Worked example: volume per atom and formation energy of crystals that contain arsenic

For this exercise, 6 crystals that contain arsenic were calculated with optB88-vdW in SIESTA, and the table gives their volume per atom and formation energy. The mean atomic mass is taken from the formula, not computed in the calculations.

| crystal | structure | volume per atom (Å³) | formation energy (eV/atom) | mean atomic mass (u) |
|---|---|---|---|---|
| Cu4SbAs | P4mm | 15.758 | 0.108 | 75.1 |
| AlIn2B3As6 | Cm | 20.408 | 0.036 | 61.5 |
| Ag4SbAs | P4mm | 20.484 | 0.151 | 104.7 |
| Hf3As2S3 | P-62m | 20.683 | −1.266 | 97.7 |
| GaAsTeSe2 | Cm | 25.786 | −0.238 | 86.0 |
| Sr3As2 | Immm | 39.686 | −1.215 | 82.5 |

The formation energy ranges from −1.266 eV/atom for Hf3As2S3 up to 0.151 eV/atom for Ag4SbAs. On the whole, the formation energy decreases as the volume per atom increases.

A case that runs against it is Ag4SbAs, whose volume per atom of 20.484 Å³ exceeds the 15.758 Å³ of Cu4SbAs, while its formation energy of 0.151 eV/atom is higher than the value for Cu4SbAs, 0.108 eV/atom. Compare Ag4SbAs with Hf3As2S3. Their volumes per atom are almost equal, 20.484 Å³ and 20.683 Å³, while their formation energies differ clearly: 0.151 eV/atom against −1.266 eV/atom.